Here we collect 6 crystals of space group Imm2 together with their effective hole mass and mean nearest-neighbour distance. Every value was calculated with RPBE, using SIESTA.

```
crystal	hole mass (mₑ)	mean nearest-neighbour distance (Å)
AlGaInN3	0.6	2.107
ScAlGaN3	0.5	2.104
YAlGaN3	0.4	2.120
Al3As2P	0.3	2.441
HfTi2SnO8	2.2	1.994
Al3Sb2As	0.2	2.590
```

The mean nearest-neighbour distance ranges from 1.994 Å for HfTi2SnO8 up to 2.590 Å for Al3Sb2As. Crystals with a larger mean nearest-neighbour distance mostly have a smaller effective hole mass. One exception: AlGaInN3 has a larger mean nearest-neighbour distance than ScAlGaN3 (2.107 Å against 2.104 Å), while its effective hole mass is larger (0.6 mₑ against 0.5 mₑ).